Calculated longitudinal speed of sound and lattice parameter a of crystals of space group P-4m2

Below we give the longitudinal speed of sound and lattice parameter a for 9 crystals of space group P-4m2, as calculated with SevenNet-l3i5+D3(BJ) in SevenNet.

\begin{tabular}{lrr}
\hline
crystal & longitudinal speed of sound (km/s) & a (Å) \\
\hline
ZnCdSe2 & 3.697 & 4.1364 \\
Zr2NiPtGe2 & 4.822 & 4.2309 \\
InBN2 & 7.304 & 2.9070 \\
Hf2NiPtGe2 & 4.392 & 4.2034 \\
Al2AsP & 6.628 & 3.9241 \\
GaInN2 & 6.070 & 3.3586 \\
Ti2NiPtGe2 & 5.239 & 4.0307 \\
In2AsP & 4.357 & 4.2372 \\
Ga2AsP & 4.971 & 3.9220 \\
\hline
\end{tabular}

Of all entries, InBN2 shows the highest longitudinal speed of sound, at 7.304 km/s, while ZnCdSe2 shows the lowest longitudinal speed of sound, at 3.697 km/s. The longitudinal speed of sound and the lattice parameter a run in opposite directions: where the longitudinal speed of sound is higher, the lattice parameter a is usually smaller.

Zr2NiPtGe2 and ZnCdSe2 illustrate a departure: the longitudinal speed of sound is 4.822 km/s for Zr2NiPtGe2 and 3.697 km/s for ZnCdSe2, but the lattice parameter a of Zr2NiPtGe2 (4.2309 Å) is larger than that of ZnCdSe2 (4.1364 Å). In the series Ti2NiPtGe2 5.239 km/s, Zr2NiPtGe2 4.822 km/s, Hf2NiPtGe2 4.392 km/s, one element moves down its group of the periodic table, and the longitudinal speed of sound decreases with every step.